# Point defects in crystals that contain zirconium: density of states near the Fermi level and defect formation energy

The density of states near the Fermi level and defect formation energy in this table come from PBEsol calculations in Quantum ESPRESSO 7.5 and cover 9 point defects in crystals that contain zirconium.

\begin{tabular}{lrrrr}
\hline
crystal & crystal structure & defect & DOS within 0.4 eV of the Fermi level (states/eV per atom) & defect formation energy (eV) \\
\hline
Zr & hcp & Zr interstitial, cell of 37 atoms & 1.09 & 3.16 \\
ZrMo2 & I4\_1/amd & Zr vacancy, −0.8\% biaxial strain in the (001) plane, cell of 23 atoms & 0.86 & 5.61 \\
ZrTiSiGe & Pm & C interstitial, cell of 33 atoms & 0.40 & 1.67 \\
ZrHfN2 & P4/mmm & Hf-on-Zr antisite, cell of 32 atoms & 0.30 & -0.02 \\
Zr2HfCN2 & P3m1 & C vacancy, cell of 23 atoms & 0.29 & 1.74 \\
Zr3Hf3CN5 & P2/m & Hf-on-Zr antisite (next to 6 N), cell of 24 atoms & 0.29 & 0.04 \\
ZrTa2C3 & P-3m1 & Ta vacancy, cell of 23 atoms & 0.26 & 6.09 \\
Zr6C5N & P-3m1 & Zr vacancy (site 1 of 3), cell of 35 atoms & 0.21 & 7.35 \\
Zr2Al4C5 & R-3m & C vacancy (next to 5 Al), cell of 32 atoms & 0.09 & 0.22 \\
\hline
\end{tabular}

- In this set, density of states near the Fermi level and defect formation energy do not seem to be related in any clear way.
- The highest density of states near the Fermi level in the table belongs to the Zr interstitial in Zr (1.09 states/eV per atom), the lowest to the C vacancy in Zr2Al4C5 (0.09 states/eV per atom).
- The 5 crystals that contain carbon have a mean density of states near the Fermi level of 0.23 states/eV per atom. The others average 0.66 states/eV per atom.